We used the unnamed code with r2SCAN+SOC to calculate the distance to the site's neighbours and change in volume per atom of 8 point defects in crystals that contain cobalt. The table shows what came out.

```
crystal,crystal structure,defect,mean distance to neighbours (Å),change in volume (%)
Zr6In2Co,P-62m,"Hf-doped, cell of 27 atoms",3.2138,-0.2
AlCo,CsCl type,"Zn-doped, cell of 32 atoms",2.4617,0.0
CoSi2,fluorite,"Ge-doped, cell of 24 atoms",2.3355,0.9
Ti4Co7Ge6,Im-3m,8.33% Sb,2.4772,1.7
CoPtO2,R-3m,"Ga-doped, cell of 28 atoms",2.0234,-0.2
TaCo3,Cu3Au type,25% W,2.5163,-0.9
VCo2WSi2,Pmc2_1,25% Ni,2.5838,0.4
TiCoSi,P-62m,"Hf-doped, cell of 27 atoms",2.8434,1.3
```

The change in volume per atom and the distance to the site's neighbours do not seem to be connected in any clear way here.